The table below lists the minimum direct gap and surface energy of 15 films with (010) faces that contain sulfur, all calculated with r2SCAN in VASP.

| crystal | crystal structure | film | minimum direct gap (eV) | surface energy (J/m²) |
|---|---|---|---|---|
| HfTiS4(010) | Cmmm | 16.8 Å | 0.370 | 0.269 |
| ZnCd2Hg3Te3S3(010) | Cm | 19.5 Å | 0.444 | 0.208 |
| Cu2SiSeS2(010) | Imm2 | 16.5 Å | 0.621 | 0.372 |
| ZnAsS(010) | Pnma | 3.7 Å | 1.234 | 0.344 |
| Cd4TeSeS2(010) | Cm | 10.7 Å | 1.795 | 0.297 |
| Mg2Zn4Te3S3(010) | Cm | 18.5 Å | 1.863 | 0.159 |
| Zn5TeSeS3(010) | Imm2 | 7.9 Å | 1.954 | 0.413 |
| Cd3Se2S(010) | Cmc2_1 | 3.7 Å | 2.221 | 0.301 |
| GaInTeS2(010) | Imm2 | 7.5 Å | 2.292 | 0.405 |
| CdBiS2Br(010) | C2/m | 8.0 Å | 2.343 | 0.345 |
| BaSnS2(010) | P2_1/c | 12.5 Å | 2.370 | 0.249 |
| AlGaS3(010) | Cc | 12.8 Å | 2.554 | 0.562 |
| MgCd4Te4S(010) | Cm | 4.6 Å | 2.593 | 0.262 |
| MgZn2CdS4(010) | Cm | 9.8 Å | 2.946 | 0.488 |
| BaCSNCl(010) | P2_1/m | 4.6 Å | 4.675 | 0.232 |

Sorting by minimum direct gap tells little about surface energy. The two look unrelated in this set. BaCSNCl(010) has the largest minimum direct gap in the table at 4.675 eV, and HfTiS4(010) the smallest at 0.370 eV. AlGaS3(010) and MgCd4Te4S(010) are close in minimum direct gap, 2.554 eV against 2.593 eV. In surface energy they sit well apart, 0.562 J/m² against 0.262 J/m².